Mean nearest-neighbour distance and formation energy of selected crystals that contain indium

The table below lists mean nearest-neighbour distance and formation energy for 10 crystals that contain indium, calculated with PET-MAD-S 1.6 in UPET 0.3.1. The mean atomic mass is not a calculated result. It follows directly from the formula.

```
crystal,structure,mean atomic mass (u),mean nearest-neighbour distance (Å),formation energy (eV/atom)
GaIn3Sb3N,Pmm2,99,2.5656,0.0642
Ga2InSbAs2,P3m1,88,2.5450,-0.2832
InCu2Ag,F-43m,87,2.7154,0.0835
AlGaIn2As4,Cm,78,2.4995,-0.4390
Ga3InSb2N2,R3m,74,2.2511,0.1070
GaInAsP,Cm,73,2.4409,-0.4117
AlIn2AsP2,Cm,66,2.4490,-0.4713
InB3As4,P-43m,56,2.2036,0.1748
AlIn2AsN4,Pm,48,1.9453,-0.1705
Ga3In3B2N8,Cm,43,1.8011,-0.2816
```

Mean nearest-neighbour distance ranges from 1.8011 Å for Ga3In3B2N8 to 2.7154 Å for InCu2Ag. Sorting by mean nearest-neighbour distance roughly sorts by mean atomic mass as well, with a larger mean nearest-neighbour distance usually meaning a higher mean atomic mass. AlIn2AsP2 and Ga3InSb2N2 do not fit the tendency. The mean nearest-neighbour distance of AlIn2AsP2 is larger (2.4490 Å against 2.2511 Å), while its mean atomic mass is lower (66 u against 74 u).